## Calculated distance to the site's neighbours and change in volume per atom, point defects in crystals that contain oxygen

The table below lists the distance to the site's neighbours and change in volume per atom of 11 point defects in crystals that contain oxygen, all calculated with PBE in VASP.

| crystal | crystal structure | defect | mean distance to neighbours (Å) | change in volume (%) |
|---|---|---|---|---|
| LiAuO | I4/mmm | 25% Pb | 2.6251 | 15.9 |
| RhRuO4 | P2_1/c | 12.5% As | 2.1623 | 14.7 |
| Ti2O3 | R-3c | 25% Zr | 2.1521 | 6.1 |
| Zr3Hf2O10 | I4/mmm | 10% N | 2.2582 | 1.9 |
| ZrHfO4 | Pc | 12.5% F | 2.2393 | 1.5 |
| Hf2GeO6 | C222 | 4.17% N | 2.0326 | 0.6 |
| Mg4Zn3O7 | R-3m | 11.1% Al | 1.9733 | 0.5 |
| BaSrTa2O6 | P4/mmm | 8.33% N | 2.0004 | 0.1 |
| Ba2ZrSnO6 | Fm-3m | Nb-doped, cell of 40 atoms | 2.0626 | -0.4 |
| Ga2O3 | R-3c | Al-doped, cell of 40 atoms | 1.9573 | -0.8 |
| SnO2 | P4_2/mnm | Fe-doped, cell of 24 atoms | 1.9560 | -2.8 |

Of the crystals in the table, LiAuO with 25% Pb had the largest distance to the site's neighbours (2.6251 Å) and Fe-doped SnO2 the smallest distance to the site's neighbours (1.9560 Å). In most cases, a crystal with a larger change in volume per atom also showed a larger distance to the site's neighbours. Against this tendency, the distance to the site's neighbours of RhRuO4 with 12.5% As (2.1623 Å) was smaller than that of Zr3Hf2O10 with 10% N (2.2582 Å), even though RhRuO4 with 12.5% As had the larger change in volume per atom (14.7 % against 1.9 %).